## Table of mean nearest-neighbour distance and density for crystals that contain silver

For 14 crystals that contain silver, the table gives the mean nearest-neighbour distance and density as calculated with PBEsol in GPAW 26.7.0. Mean atomic masses come from the formulas, not from the calculations.

```json
[
  {"crystal": "Ag2PbAsI", "structure": "P3m1", "mean nearest-neighbour distance (Å)": 2.7184, "density (g/cm³)": 7.76, "mean atomic mass (u)": 125},
  {"crystal": "AgTe2Se", "structure": "I4/mmm", "mean nearest-neighbour distance (Å)": 2.8644, "density (g/cm³)": 7.43, "mean atomic mass (u)": 111},
  {"crystal": "AlAg3", "structure": "I4/mmm", "mean nearest-neighbour distance (Å)": 2.8116, "density (g/cm³)": 8.98, "mean atomic mass (u)": 88},
  {"crystal": "Ca3Ag3Sb2As", "structure": "P-62m", "mean nearest-neighbour distance (Å)": 2.8689, "density (g/cm³)": 6.15, "mean atomic mass (u)": 85},
  {"crystal": "NiCu4AgSn2", "structure": "Pm", "mean nearest-neighbour distance (Å)": 2.5971, "density (g/cm³)": 9.52, "mean atomic mass (u)": 82},
  {"crystal": "Ga4Ag", "structure": "Ccce", "mean nearest-neighbour distance (Å)": 2.6267, "density (g/cm³)": 7.02, "mean atomic mass (u)": 77},
  {"crystal": "AgS", "structure": "I4_1/acd", "mean nearest-neighbour distance (Å)": 2.4361, "density (g/cm³)": 6.28, "mean atomic mass (u)": 70},
  {"crystal": "AgGaS2", "structure": "Pmn2_1", "mean nearest-neighbour distance (Å)": 2.3087, "density (g/cm³)": 4.67, "mean atomic mass (u)": 60},
  {"crystal": "ZrZnAgC2", "structure": "I-4m2", "mean nearest-neighbour distance (Å)": 2.0957, "density (g/cm³)": 5.21, "mean atomic mass (u)": 58},
  {"crystal": "Nb4ZnAl6Ag2Si3", "structure": "Pmm2", "mean nearest-neighbour distance (Å)": 2.6272, "density (g/cm³)": 6.02, "mean atomic mass (u)": 56},
  {"crystal": "Mg5Ag3", "structure": "Amm2", "mean nearest-neighbour distance (Å)": 2.8160, "density (g/cm³)": 4.89, "mean atomic mass (u)": 56},
  {"crystal": "NaNiAgF4", "structure": "I4mm", "mean nearest-neighbour distance (Å)": 2.0452, "density (g/cm³)": 4.84, "mean atomic mass (u)": 38},
  {"crystal": "Li3AgCl4", "structure": "R-3m", "mean nearest-neighbour distance (Å)": 2.5720, "density (g/cm³)": 3.22, "mean atomic mass (u)": 34},
  {"crystal": "YAlAg2H8", "structure": "I-4", "mean nearest-neighbour distance (Å)": 1.8003, "density (g/cm³)": 4.78, "mean atomic mass (u)": 28}
]
```

On the whole, the density is higher where the mean atomic mass is higher. Compare AgTe2Se and NiCu4AgSn2: the mean atomic mass of AgTe2Se is higher (111 u against 82 u), but its density is lower (7.43 g/cm³ against 9.52 g/cm³). More room per atom (24.7 Å³ for AgTe2Se, 14.4 Å³ for NiCu4AgSn2) explains why AgTe2Se is less dense than NiCu4AgSn2 even though its atoms are heavier on average.

Calculations like these leave open whether all the crystals can be made. Some of them exist only on paper.